Here are minimum direct gaps for 14 crystals that contain selenium. The calculations used PBE0@PBE and were carried out in GPAW. The input structures had been relaxed with PBEsol. The mean atomic mass follows directly from the formula of each crystal.

| crystal | minimum direct gap (eV) | mean atomic mass (u) |
|---|---|---|
| Cd3Se3O10 (P2_1) | 5.7 | 45.88 |
| CaSe (rock salt) | 4.8 | 59.52 |
| PdSeO4 (C2/c) | 4.1 | 41.56 |
| Al2Se3 (Cc) | 3.6 | 58.18 |
| Zn2SeS (P-4m2) | 3.5 | 60.45 |
| MgZn2CdSe4 (Pm) | 3.0 | 72.92 |
| Zn2Cd2SeS3 (P3m1) | 2.9 | 66.34 |
| ZnBeTeSe (R3m) | 2.9 | 70.24 |
| YAlSe3 (R32) | 2.8 | 70.56 |
| RuSe2 (Pnnm) | 2.5 | 86.34 |
| In2CdSe4 (I-4) | 2.3 | 93.99 |
| MgPbSeS (R3m) | 2.3 | 85.63 |
| Mg3Cd3Se2S4 (Cm) | 2.2 | 58.03 |
| Ge3TeSeS (P3m1) | 1.1 | 76.09 |

The minimum direct gap ranges from 1.1 eV for Ge3TeSeS to 5.7 eV for Cd3Se3O10. Where the minimum direct gap is larger, the mean atomic mass is usually lower.

MgZn2CdSe4 and Mg3Cd3Se2S4 are one exception to this. The minimum direct gap of MgZn2CdSe4 is larger (3.0 eV against 2.2 eV). Its mean atomic mass is higher (72.92 u against 58.03 u). The mean minimum direct gap is 2.4 eV for the 5 crystals that contain sulfur. For the remaining crystals it is 3.5 eV.